## A data brief on antimony-doped crystals: density of states near the Fermi level and substitution energy

The table below gives the density of states near the Fermi level and substitution energy of 8 antimony-doped crystals, calculated with PBE+D3(BJ) in VASP 6.6.1.

```json
[
  {"crystal": "As4P", "crystal structure": "Cm", "defect": "Sb-doped, cell of 30 atoms", "DOS within 0.4 eV of the Fermi level (states/eV per atom)": 0.151, "substitution energy (eV)": 0.2},
  {"crystal": "HfNbS4", "crystal structure": "P2/m", "defect": "Sb-doped, cell of 24 atoms", "DOS within 0.4 eV of the Fermi level (states/eV per atom)": 0.273, "substitution energy (eV)": 2.5},
  {"crystal": "NbWSe2S2", "crystal structure": "P3m1", "defect": "Sb-doped, cell of 24 atoms", "DOS within 0.4 eV of the Fermi level (states/eV per atom)": 0.274, "substitution energy (eV)": 4.2},
  {"crystal": "ZrSnSe4", "crystal structure": "P2/m", "defect": "Sb-doped, cell of 24 atoms", "DOS within 0.4 eV of the Fermi level (states/eV per atom)": 0.280, "substitution energy (eV)": 1.2},
  {"crystal": "Sc2CuSeS3", "crystal structure": "P-6m2", "defect": "Sb-doped, cell of 28 atoms", "DOS within 0.4 eV of the Fermi level (states/eV per atom)": 0.403, "substitution energy (eV)": 2.7},
  {"crystal": "TiNbMo2S8", "crystal structure": "P3m1", "defect": "Sb-doped, cell of 36 atoms", "DOS within 0.4 eV of the Fermi level (states/eV per atom)": 0.406, "substitution energy (eV)": 4.6},
  {"crystal": "PtSnTe4", "crystal structure": "P2/m", "defect": "Sb-doped, cell of 24 atoms", "DOS within 0.4 eV of the Fermi level (states/eV per atom)": 0.420, "substitution energy (eV)": 0.4},
  {"crystal": "TiWTe2S2", "crystal structure": "P-6m2", "defect": "Sb-doped, cell of 24 atoms", "DOS within 0.4 eV of the Fermi level (states/eV per atom)": 0.450, "substitution energy (eV)": 0.3}
]
```

At 0.450 states/eV per atom, the density of states near the Fermi level of Sb-doped TiWTe2S2 is the highest in the set. At the other end is Sb-doped As4P, with 0.151 states/eV per atom. There is no clear connection between the substitution energy and the density of states near the Fermi level of these crystals. The defects are neutral, and their energies are for atoms exchanged with the pure elements.